**Volume per atom and density in crystals of space group C2, computed values**

Calculated values only: volume per atom and density of 12 crystals of space group C2, obtained with UPET at the PET-MAD-S 1.6 level. Mean atomic mass follows from the chemical formula alone and is given for comparison.

| crystal | volume per atom (Å³) | mean atomic mass (u) | density (g/cm³) |
|---|---|---|---|
| ScAl2In3N6 | 10.9 | 44 | 6.666 |
| Ag6TeSI2 | 26.1 | 106 | 6.754 |
| Si5Sn7 | 28.4 | 81 | 4.738 |
| ZrHfSi2Ge2 | 17.2 | 79 | 7.599 |
| Mg2Ag4GeSnSe8 | 26.6 | 81 | 5.086 |
| In2Ag2Se3S | 26.8 | 89 | 5.533 |
| Na4ZrCO6 | 14.1 | 24 | 2.864 |
| Ga4P3F3 | 17.0 | 43 | 4.199 |
| Si2Ge3SnN8 | 11.2 | 36 | 5.332 |
| YSc2AlIn2N6 | 11.8 | 43 | 6.088 |
| SiGePb | 27.0 | 103 | 6.307 |
| Hf3Si3N8 | 11.6 | 52 | 7.457 |

Of all entries, Si5Sn7 has the largest volume per atom (28.4 Å³) and ScAl2In3N6 the smallest (10.9 Å³). The volume per atom mostly follows the mean atomic mass: the higher the one, the larger the other, with some exceptions. Not every pair fits. ScAl2In3N6 has 44 u for the mean atomic mass and Na4ZrCO6 has 24 u, but the volume per atom of ScAl2In3N6 (10.9 Å³) is smaller than that of Na4ZrCO6 (14.1 Å³). Averaged over the 4 crystals that contain nitrogen, the volume per atom is 11.4 Å³, against 22.9 Å³ for the rest.

Whether each crystal can actually be made is not settled by these calculations. Some are only on paper.